# Ionisation energy and band gap computed for films that contain oxygen

This entry recorded the ionisation energy and band gap of 6 films that contain oxygen. All values were calculated at the B3LYP level with the unnamed plane-wave code. The crystal structures had been relaxed beforehand with PBEsol.

| crystal | crystal structure | film | ionisation energy (eV) | band gap (eV) |
|---|---|---|---|---|
| TiGeO4(100) | Cmmm | 9.6 Å | 8.8 | 3.0 |
| Mg3Zn2O5(110) | I4/mmm | 8.5 Å | 6.0 | 4.1 |
| Ca2Ti2MnO8(110) | C2/m | 15.6 Å | 7.1 | 4.2 |
| La2ScInO6(010) | P2_1/c | 11.7 Å | 6.7 | 4.5 |
| LaScO3(100) | Pnma | 5.8 Å | 6.4 | 4.8 |
| Sr2ZrTiO6(100) | I4/m | 11.2 Å | 7.3 | 4.9 |

The band gap ranged from 3.0 eV for TiGeO4(100) to 4.9 eV for Sr2ZrTiO6(100). Between the band gap and the ionisation energy, the table revealed no consistent tendency.